**Calculated values: lattice parameter a, formation energy and lattice parameter b of crystals of space group Immm that contain carbon**

The table below lists the lattice parameter a, formation energy and lattice parameter b of 16 crystals of space group Immm that contain carbon, calculated with SevenNet-0 in SevenNet 0.13.0.

```
crystal,a (Å),formation energy (eV/atom),b (Å)
Ti5CN4,3.0175,-1.6345,4.270
Ti2NbCN2,3.0545,-1.3305,4.362
Ti2Nb3CN4,3.0775,-1.1732,4.400
Ti2NbC3,3.1095,-0.8249,4.394
Ta2CrC3,3.1098,-0.3262,4.409
Ta2VC3,3.1197,-0.5542,4.377
HfTi2C3,3.1555,-0.9007,4.465
Ta2NbC3,3.1749,-0.6084,4.490
TaNb2C3,3.1801,-0.5693,4.496
Hf2Nb3CN4,3.1810,-1.1763,4.492
Zr2Nb3CN4,3.2251,-1.1329,4.519
Hf2TiC3,3.2300,-0.9251,4.565
Hf3C2N,3.2669,-1.3144,4.610
Zr3CN2,3.2959,-1.4728,4.650
Zr2HfC3,3.3225,-0.9064,4.699
Sc3CoC4,3.4591,-0.5373,4.332
```

The highest formation energy belongs to Ta2CrC3 (−0.3262 eV/atom), the lowest to Ti5CN4 (−1.6345 eV/atom). For the crystals listed, the formation energy varies without any clear dependence on the lattice parameter b. A similar lattice parameter b, 4.490 Å for Ta2NbC3 and 4.492 Å for Hf2Nb3CN4, does not imply a similar formation energy here, since the values are −0.6084 eV/atom and −1.1763 eV/atom.